We run Quantum ESPRESSO with PBEsol on 20 crystals of space group Pm-3m and report their calculated net spin moment per atom and degree of spin polarisation near the Fermi level in the table.

| crystal | net moment per atom (μB) | degree of spin polarisation (%) |
|---|---|---|
| MnFe3N | 2.05 | 14.05 |
| Mn3NCl3 | 1.99 | 2.31 |
| Mn3PdN | 1.75 | 7.30 |
| Fe3PdN | 1.61 | 62.63 |
| Cr3GaP | 1.25 | 18.38 |
| AlFe3H | 1.22 | 83.57 |
| GaFe3P | 1.09 | 19.27 |
| GaFe3O | 1.08 | 50.72 |
| Mn3InC | 0.88 | 34.64 |
| AlFe3B | 0.82 | 71.01 |
| Mn3InN | 0.65 | 29.20 |
| AlFe3C | 0.59 | 54.18 |
| Mn3AlN | 0.57 | 27.95 |
| Co3InN | 0.53 | 31.40 |
| Li3VTe4 | 0.52 | 77.67 |
| Mn3SnN | 0.51 | 25.12 |
| V3InN4 | 0.45 | 60.86 |
| Zr3CrN4 | 0.39 | 8.99 |
| Ti3CrN4 | 0.29 | 3.27 |
| Li3IrN | 0.27 | 54.74 |

Across the table, the net spin moment per atom gives no clear guide to the degree of spin polarisation near the Fermi level. The net spin moment per atom barely separates Li3VTe4 (0.52 μB) from Mn3SnN (0.51 μB), yet their degree of spin polarisation near the Fermi level differs clearly, at 77.67 % and 25.12 %.